Mean nearest-neighbour distance and electron–phonon coupling constant for a set of crystals of the CsCl type

The table below lists 8 crystals of the CsCl type with their mean nearest-neighbour distance and electron–phonon coupling constant, all calculated with r2SCAN in the unnamed code.

| crystal | mean nearest-neighbour distance (Å) | electron–phonon coupling λ |
|---|---|---|
| GaCo | 2.4631 | 0.1 |
| TiOs | 2.6679 | 0.1 |
| ReW | 2.7115 | 1.3 |
| HfRu | 2.7986 | 0.1 |
| HfOs | 2.8101 | 0.1 |
| MgAu | 2.8321 | 0.4 |
| ZrOs | 2.8341 | 0.1 |
| MgSc | 3.1160 | 0.3 |

The largest mean nearest-neighbour distance in the table belongs to MgSc (3.1160 Å), and the smallest to GaCo (2.4631 Å). The mean nearest-neighbour distance does not follow the electron–phonon coupling constant in any obvious way here. Across the series TiOs 2.6679 Å, ZrOs 2.8341 Å, HfOs 2.8101 Å, where a single element moves down its group, the mean nearest-neighbour distance changes direction along the way.